Volume per atom and density of crystals that contain hafnium

The table lists the volume per atom and density of 16 crystals that contain hafnium, calculated with PBE in GPAW. The column for the mean atomic mass is derived from the chemical formula of each crystal.

| crystal | volume per atom (Å³) | density (g/cm³) | mean atomic mass (u) |
|---|---|---|---|
| ZrHfTi2Ge4 (Pmm2) | 17.753 | 7.670 | 82.00 |
| Hf4Mo2BN (P-3m1) | 16.141 | 11.968 | 116.33 |
| Hf2SiPb (Pmn2_1) | 21.038 | 11.687 | 148.07 |
| SrSc2HfO6 (P4/mmm) | 12.791 | 5.868 | 45.20 |
| MgHfSi2O7 (C2) | 11.854 | 4.724 | 33.72 |
| Hf3Nb3C5 (Cm) | 12.962 | 10.181 | 79.48 |
| ScHf3 (P6_3/mmc) | 22.729 | 10.601 | 145.11 |
| ZrHf2NbO8 (Pmm2) | 11.187 | 8.276 | 55.76 |
| HfTi3Si6Ge2 (P2) | 15.239 | 5.774 | 52.99 |
| HfV2 (cubic Laves) | 16.418 | 9.452 | 93.46 |
| HfTiMoN3 (Pm) | 10.618 | 9.496 | 60.72 |
| HfSiGe2 (P3m1) | 25.245 | 5.786 | 87.96 |
| Hf3Si3N8 (Imm2) | 11.440 | 7.587 | 52.27 |
| HfReTe2S2 (Imm2) | 25.007 | 7.570 | 114.00 |
| Ba2ZrHfO6 (P4/mmm) | 15.019 | 7.080 | 64.04 |
| ZrHfTi2N4 (I-4m2) | 10.869 | 8.049 | 52.68 |

Of all entries, HfSiGe2 has the largest volume per atom, at 25.245 Å³, and HfTiMoN3 the smallest, at 10.618 Å³. In general, a higher mean atomic mass goes with a larger volume per atom in this table, although the relation does not hold for every pair. An exception to this tendency is HfTiMoN3: its mean atomic mass is higher than that of SrSc2HfO6 (60.72 u against 45.20 u), yet its volume per atom is smaller (10.618 Å³ against 12.791 Å³). A further exception is found for Hf4Mo2BN and HfSiGe2: the mean atomic mass of Hf4Mo2BN is higher (116.33 u against 87.96 u), yet its volume per atom is smaller (16.141 Å³ against 25.245 Å³). Averaged over the 4 crystals that contain nitrogen, the volume per atom is 12.267 Å³. For the other crystals the average is 17.270 Å³.

It is usually found that PBE gives slightly larger volumes than measured, and therefore slightly lower densities. It is not shown by calculations of this type that all of these crystals can be made. Some have so far only been described on paper.